Linear thermal expansion coefficient at 300 K, formation energy and entropy at 298 K in a set of crystals of space group Pm-3m that contain tellurium

For 13 crystals of space group Pm-3m that contain tellurium we calculated the linear thermal expansion coefficient at 300 K, formation energy and entropy at 298 K with PBEsol, using Quantum ESPRESSO 7.5, and the results are collected in the following table.

| crystal | linear thermal expansion at 300 K (×10⁻⁶/K) | formation energy (eV/atom) | entropy at 298 K (J/(K·mol of atoms)) |
|---|---|---|---|
| La4P3Te | 10.0 | −1.5450 | 36.3 |
| La4PTe3 | 12.1 | −1.5521 | 42.3 |
| La3PbTe4 | 13.3 | −1.2613 | 48.6 |
| Sr3CaTe4 | 15.7 | −1.7022 | 44.8 |
| Ca4TeSe3 | 15.7 | −1.9136 | 36.9 |
| SrCa3Te4 | 15.8 | −1.6594 | 42.1 |
| Sr4TeS3 | 15.9 | −2.0074 | 38.3 |
| Ca4TeS3 | 16.4 | −1.9867 | 32.6 |
| Ca4Te3Se | 16.9 | −1.7216 | 39.8 |
| Sn3PbTe4 | 19.2 | −0.3075 | 51.3 |
| SnPb3Te4 | 21.5 | −0.3463 | 53.8 |
| SrPb3Te4 | 21.9 | −0.7012 | 53.3 |
| Pb4TeSe3 | 24.5 | −0.4656 | 53.0 |

On the whole, the entropy at 298 K goes up with the formation energy: where the formation energy is higher, the entropy at 298 K tends to be higher too. The tendency does not hold everywhere. Compare La4P3Te and Sr3CaTe4: the formation energy is −1.5450 eV/atom for La4P3Te and −1.7022 eV/atom for Sr3CaTe4, while the entropy at 298 K is 36.3 J/(K·mol of atoms) for La4P3Te and 44.8 J/(K·mol of atoms) for Sr3CaTe4, so the entropy at 298 K of La4P3Te is lower. The formation energy spans from −2.0074 eV/atom for Sr4TeS3 to −0.3075 eV/atom for Sn3PbTe4.